## Minimum optical phonon frequency, elastic constant C13 and longitudinal speed of sound for a set of crystals of space group R3m

This table holds calculated values of the minimum optical phonon frequency, elastic constant C13 and longitudinal speed of sound for 6 crystals of space group R3m, obtained with MACE-MPA-0 in MACE.

| crystal | min. optical phonon at Γ (cm⁻¹) | C13 (GPa) | longitudinal speed of sound (km/s) |
|---|---|---|---|
| Cr3PO7 | −94.39 | 124.2 | 6.9 |
| Cd7Se2S5 | 19.46 | 32.5 | 3.7 |
| Zn2Cd2HgS5 | 22.43 | 37.3 | 4.0 |
| SnPbSeS | 25.00 | 36.6 | 3.3 |
| Al2Ga3As2N3 | 40.92 | 77.4 | 5.2 |
| AlInAs2 | 56.34 | 37.1 | 4.6 |

Cr3PO7 has the highest longitudinal speed of sound in the table, 6.9 km/s, and SnPbSeS has the lowest, 3.3 km/s. Crystals with a higher elastic constant C13 tend to have a higher longitudinal speed of sound as well, though the relation is not strict. The tendency does not hold for Zn2Cd2HgS5 and AlInAs2. With 37.3 GPa against 37.1 GPa, Zn2Cd2HgS5 has the higher elastic constant C13, yet its longitudinal speed of sound is lower: 4.0 km/s against 4.6 km/s. Of the crystals in the table, 3 contain sulfur. Their mean longitudinal speed of sound is 3.7 km/s, that of the others 5.6 km/s.

Whenever the table shows a negative phonon frequency, the value corresponds to an imaginary frequency and signals that this form of the structure is not stable.